For 9 crystals that contain niobium, the mean nearest-neighbour distance and formation energy were computed with r2SCAN using VASP, and the results are collected in the following table.

| crystal | structure | mean nearest-neighbour distance (Å) | formation energy (eV/atom) |
|---|---|---|---|
| Nb15Ga | Pm-3m | 2.84 | −0.05 |
| NbSe | NiAs type | 2.64 | −0.66 |
| TaNb3P4 | Pmm2 | 2.54 | −1.08 |
| Hf3Nb4C3N4 | Cm | 2.21 | −1.30 |
| Hf2Nb2CN3 | P4mm | 2.18 | −1.48 |
| NbSnPb2O6 | P4/mmm | 2.19 | −1.88 |
| Nb2MoO6 | P4_2/mnm | 2.02 | −2.57 |
| Nb2O5 | Cm | 1.92 | −2.89 |
| Ba2YNbO6 | Fm-3m | 2.22 | −3.45 |

When the crystals are compared in pairs, the one with the larger mean nearest-neighbour distance usually also has the higher formation energy. A counterexample is Ba2YNbO6, whose mean nearest-neighbour distance (2.22 Å) is larger than that of Hf2Nb2CN3 (2.18 Å) but whose formation energy (−3.45 eV/atom) is lower than the value for Hf2Nb2CN3 (−1.48 eV/atom). For the subset of 4 crystals that contain oxygen, the average formation energy amounts to −2.70 eV/atom, whereas the other crystals average −0.91 eV/atom.